## Calculated maximum zone-centre phonon frequency without LO shift and volume per atom of crystals of space group Amm2

For 14 crystals of space group Amm2, the maximum zone-centre phonon frequency without LO shift and volume per atom given below were calculated with PBEsol using VASP.

| crystal | max. phonon at Γ, no LO shift (cm⁻¹) | volume per atom (Å³) |
|---|---|---|
| CsPbIBr2 | 99 | 43.632 |
| Ga3InSb4 | 212 | 30.101 |
| ZnHg3S4 | 301 | 23.823 |
| CsNbO3 | 827 | 17.009 |
| RbNbO3 | 594 | 13.437 |
| SrCaSn2O6 | 767 | 13.345 |
| Ti3SiN2 | 689 | 13.334 |
| KNbO3 | 574 | 12.829 |
| KNaTa2O6 | 875 | 12.509 |
| NaNbO3 | 627 | 12.352 |
| LiNbO3 | 710 | 12.266 |
| TiGeO3 | 674 | 11.988 |
| NaLiB2F8 | 1072 | 11.348 |
| ZnBe3O4 | 900 | 8.412 |

A larger volume per atom tends to go with a lower maximum zone-centre phonon frequency without LO shift, although not in every case. Take CsNbO3 and NaNbO3. The volume per atom of CsNbO3 is larger, 17.009 Å³ against 12.352 Å³, but its maximum zone-centre phonon frequency without LO shift, 827 cm⁻¹, is higher than that of NaNbO3, 627 cm⁻¹. Moving down the group in the series LiNbO3 710 cm⁻¹, NaNbO3 627 cm⁻¹, KNbO3 574 cm⁻¹, RbNbO3 594 cm⁻¹, CsNbO3 827 cm⁻¹ alters the maximum zone-centre phonon frequency without LO shift without a consistent rise or fall.